Here we give the Fermi velocity, mean nearest-neighbour distance and density of 9 crystals of space group P4/mmm. The values come from PBE calculations in VASP.

```
crystal  mean Fermi velocity (×10⁵ m/s)  mean nearest-neighbour distance (Å)  density (g/cm³)
InCu2Sb                            9.50                                 2.94             8.01
InAu2Sb                            8.94                                 3.06            11.85
TiAl2W                             3.32                                 2.76             7.50
Ti2FeRu                            3.53                                 2.60             7.61
In3Ag                              9.74                                 3.11             7.74
La2CuSi                            3.38                                 3.18             6.15
ZrTaAl2                            5.32                                 2.94             7.53
MgTiPd2                            3.14                                 2.74             7.24
NbCu                               5.31                                 2.76             8.62
```

Of all crystals here, InAu2Sb has the highest density. Its value is 11.85 g/cm³. The lowest density belongs to La2CuSi, with 6.15 g/cm³. In most cases, a crystal with a higher Fermi velocity also has a higher density. This is a tendency, not a law. Compare In3Ag and InAu2Sb: Fermi velocity 9.74 ×10⁵ m/s and 8.94 ×10⁵ m/s, density 7.74 g/cm³ and 11.85 g/cm³. Here the crystal with the higher Fermi velocity has the lower density, against the trend.